Calculated shear modulus and volume per atom of crystals that contain carbon

Calculated values of the shear modulus and volume per atom are presented for 13 crystals that contain carbon. The calculations were carried out with VASP at the PBE level.

| crystal | structure | shear modulus (GPa) | volume per atom (Å³) |
|---|---|---|---|
| Rb2PdC2 | P-3m1 | 13.40 | 27.37 |
| HfSiC2 | P6_3mc | 36.19 | 13.29 |
| ZrC | zinc blende | 36.81 | 16.50 |
| HfTi2Si3C6 | P31m | 75.91 | 12.25 |
| ZrWC | P3m1 | 81.62 | 14.50 |
| Sc3InC | Pm-3m | 82.06 | 18.92 |
| AlCo3C | Pm-3m | 115.59 | 10.29 |
| Si4SnC5 | P3m1 | 150.82 | 11.60 |
| ScZrRu6C2 | P4/mmm | 154.90 | 13.61 |
| Si3GeC4 | Pm-3m | 157.13 | 8.92 |
| Si7GeC8 | P3m1 | 180.55 | 10.70 |
| Ta2VC3 | P-3m1 | 203.97 | 10.54 |
| HfTa3C4 | Pm-3m | 222.50 | 11.50 |

A higher shear modulus is, for the most part, accompanied by a smaller volume per atom. Sc3InC and HfSiC2 run counter to this tendency. The shear modulus of Sc3InC (82.06 GPa) exceeds that of HfSiC2 (36.19 GPa), whereas the volume per atom of Sc3InC (18.92 Å³) is larger than that of HfSiC2 (13.29 Å³). A further exception is found for HfTa3C4 and AlCo3C: HfTa3C4 has the higher shear modulus of the two (222.50 GPa against 115.59 GPa), yet its volume per atom (11.50 Å³) is larger than that of AlCo3C (10.29 Å³). The shear modulus is highest for HfTa3C4, at 222.50 GPa, and lowest for Rb2PdC2, at 13.40 GPa.